# Maximum atomic spin moment and distance to the site's neighbours of manganese-doped crystals

The table lists maximum atomic spin moment and distance to the site's neighbours for 18 manganese-doped crystals, all calculated at the r2SCAN+rVV10 level with the unnamed code.

| crystal | crystal structure | defect | max. spin moment of an atom (μB) | mean distance to neighbours (Å) |
|---|---|---|---|---|
| ScVO4 | I4_1/a | Mn-doped, cell of 24 atoms | 1.580 | 1.70 |
| Si2N2O | Cmc2_1 | Mn-doped, cell of 40 atoms | 2.458 | 1.82 |
| Ge3N4 | P6_3/m | Mn-doped, cell of 42 atoms | 2.493 | 1.85 |
| RuO2 | P4_2/mnm | Mn-doped, cell of 24 atoms | 2.655 | 1.91 |
| GaN | zinc blende | Mn-doped, cell of 32 atoms | 3.457 | 1.98 |
| Sc4C3 | I-43d | Mn-doped, cell of 28 atoms | 3.116 | 2.01 |
| InGaZnO4 | R3m | Mn-doped, cell of 28 atoms | 4.185 | 2.04 |
| BiFeO3 | R3c | Mn-doped, cell of 30 atoms | 3.894 | 2.10 |
| TaWMo2N4 | P-6m2 | Mn-doped, cell of 32 atoms | 3.555 | 2.24 |
| CrCl3 | R-3 | Mn-doped, cell of 32 atoms | 3.720 | 2.38 |
| CuSbS2 | Pnma | Mn-doped, cell of 32 atoms | 4.170 | 2.39 |
| SnS2 | P6_3mc | Mn-doped, cell of 54 atoms | 3.217 | 2.40 |
| ZnSe | wurtzite | Mn-doped, cell of 36 atoms | 4.395 | 2.51 |
| AlFeCo2 | Heusler | Mn-doped, cell of 32 atoms | 3.338 | 2.52 |
| HgSe | P3_221 | Mn-doped, cell of 24 atoms | 4.439 | 2.53 |
| VRu | CsCl type | Mn-doped, cell of 32 atoms | 3.857 | 2.63 |
| SiTe2 | CdI2 type | Mn-doped, cell of 27 atoms | 3.401 | 2.69 |
| HgTe | zinc blende | Mn-doped, cell of 32 atoms | 4.455 | 2.72 |

The distance to the site's neighbours mostly follows the maximum atomic spin moment: the larger the one, the larger the other, with some exceptions. Mn-doped InGaZnO4 and Mn-doped AlFeCo2 go against this: Mn-doped InGaZnO4 has the larger maximum atomic spin moment (4.185 μB against 3.338 μB), yet its distance to the site's neighbours is smaller, 2.04 Å against 2.52 Å. With maximum atomic spin moments of 3.457 μB and 3.401 μB, Mn-doped GaN and Mn-doped SiTe2 are close, but their distances to the site's neighbours of 1.98 Å and 2.69 Å are not.